# Mean nearest-neighbour distance and density of crystals of four elements

This memo reports mean nearest-neighbour distance and density for 6 crystals of four elements. All values come from PBEsol calculations in the unnamed plane-wave code.

```
crystal	structure	mean nearest-neighbour distance (Å)	density (g/cm³)
Ag3AuBi3Sb	Pmm2	2.95	10.831
AlGePbH	P3m1	2.11	6.949
TiNb2MoO8	Cm	1.91	5.032
ZrSiGe2O8	Cmm2	1.85	5.513
Zr2HfTiSi8	Cm	2.53	5.614
TaNb5CN5	P3m1	2.18	9.493
```

Ag3AuBi3Sb has the highest density in the table, at 10.831 g/cm³, and TiNb2MoO8 the lowest, at 5.032 g/cm³. Crystals with a larger mean nearest-neighbour distance mostly have a higher density as well. The trend fails for TiNb2MoO8 against ZrSiGe2O8: TiNb2MoO8 leads in mean nearest-neighbour distance (1.91 Å against 1.85 Å), but its density is lower (5.032 g/cm³ against 5.513 g/cm³).